**Computed band gap, mean nearest-neighbour distance and density of crystals that contain nitrogen**

For 8 crystals that contain nitrogen, the band gap, mean nearest-neighbour distance and density were obtained from PBE+D3(BJ) calculations carried out in CP2K, and the results are compiled below.

<table>
<tr><th>crystal</th><th>band gap (eV)</th><th>mean nearest-neighbour distance (Å)</th><th>density (g/cm³)</th></tr>
<tr><td>GaInN2 (P3m1)</td><td>0.229</td><td>2.011</td><td>6.4</td></tr>
<tr><td>Ge3N4 (Fd-3m)</td><td>1.952</td><td>1.942</td><td>6.4</td></tr>
<tr><td>AlIn3N4 (P3m1)</td><td>0.220</td><td>2.064</td><td>6.1</td></tr>
<tr><td>Ge3N4 (I-43d)</td><td>1.679</td><td>1.863</td><td>5.6</td></tr>
<tr><td>Ge3N4 (P6_3/m)</td><td>1.971</td><td>1.850</td><td>5.1</td></tr>
<tr><td>ZnSiN2 (Pna2_1)</td><td>3.392</td><td>1.817</td><td>4.9</td></tr>
<tr><td>MgSiN2 (R-3m)</td><td>4.271</td><td>1.984</td><td>4.0</td></tr>
<tr><td>Ca2BrN (R-3m)</td><td>2.349</td><td>2.598</td><td>3.6</td></tr>
</table>

Ge3N4 (Fd-3m) and Ge3N4 (P6_3/m) have nearly the same band gap (1.952 eV and 1.971 eV) but clearly different densities (6.4 g/cm³ and 5.1 g/cm³). A larger band gap is generally accompanied by a lower density, although the trend is not strict. One counterexample is found in Ge3N4 (Fd-3m), whose band gap is larger than that of AlIn3N4 (1.952 eV against 0.220 eV) while its density is higher (6.4 g/cm³ against 6.1 g/cm³).

Smaller band gaps than measured are usually obtained with PBE+D3(BJ).